The following table gives 6 crystals that contain barium together with their elastic constant C44 and band gap, as obtained from PBEsol calculations run in GPAW.

| crystal | structure | C44 (GPa) | band gap (eV) |
|---|---|---|---|
| BaMg2Bi2 | P-3m1 | 26 | 0.59 |
| BaGeO3 | cubic perovskite | 150 | 0.00 |
| Ba2ZrHfO6 | P4/mmm | 91 | 3.30 |
| BaCa3 | Fm-3m | 16 | 0.00 |
| BaSrZnAs2 | P3m1 | 28 | 0.00 |
| BaClF | P4/nmm | 20 | 5.24 |

The band gap and the elastic constant C44 seem to vary independently in this set of crystals, with no clear pattern linking them.